## Crystals of two elements compared by density of states near the Fermi level and maximum atomic spin moment

For this exercise we calculated the density of states near the Fermi level and maximum atomic spin moment of 10 crystals of two elements with LDA, using FLEUR, and collected the results in the table. We did not relax the structures again, since they had already been relaxed with PBEsol. The column with the mean atomic mass comes straight from the formula, not from the calculations.

| crystal | structure | DOS within 0.2 eV of the Fermi level (states/eV per atom) | mean atomic mass (u) | max. spin moment of an atom (μB) |
|---|---|---|---|---|
| GdPt2 | cubic Laves | 0.529 | 182 | 6.87 |
| LuFe2 | cubic Laves | 0.880 | 96 | 1.45 |
| FePd3 | Pmmm | 0.859 | 94 | 3.04 |
| Ni3Ir | Pmm2 | 1.949 | 92 | 0.49 |
| AlRu3 | Fm-3m | 1.296 | 83 | 0.00 |
| Co3Pd2 | R-3m | 1.033 | 78 | 1.86 |
| Co3Mo | Cu3Au type | 0.969 | 68 | 0.00 |
| Fe3Cu | Cmmm | 1.193 | 58 | 1.94 |
| FeB | Cmcm | 0.847 | 33 | 1.07 |
| Mg3Mn | Cu3Au type | 0.796 | 32 | 3.21 |

Compare the maximum atomic spin moment with the density of states near the Fermi level: where the first is larger, the second is usually lower. The tendency does not hold for Fe3Cu and FeB. The maximum atomic spin moment of Fe3Cu is larger, 1.94 μB against 1.07 μB, but its density of states near the Fermi level, 1.193 states/eV per atom, is higher than that of FeB, 0.847 states/eV per atom.